**Calculated density of states at the Fermi level and shear modulus for crystals that contain tantalum**

The table below lists the density of states at the Fermi level and shear modulus of 10 crystals that contain tantalum, calculated with PBEsol in VASP.

| crystal | structure | DOS at the Fermi level (states/eV per atom) | shear modulus (GPa) |
|---|---|---|---|
| TiTa | Cmmm | 1.736 | 43.0 |
| TaMo | Cmmm | 0.653 | 86.2 |
| TaNbC2 | R-3m | 0.342 | 226.2 |
| TaC | rock salt | 0.319 | 226.5 |
| TiTaC2 | R-3m | 0.298 | 219.7 |
| ZrTaC2 | R-3m | 0.290 | 205.4 |
| TaNbSe8 | P422 | 0.253 | 37.3 |
| TaN | wurtzite | 0.229 | 70.5 |
| TaN | WC type | 0.033 | 256.1 |
| TaAlRu2 | Heusler | 0.033 | 141.9 |

When shear modulus is compared with density of states at the Fermi level, no clear pattern is found for these crystals.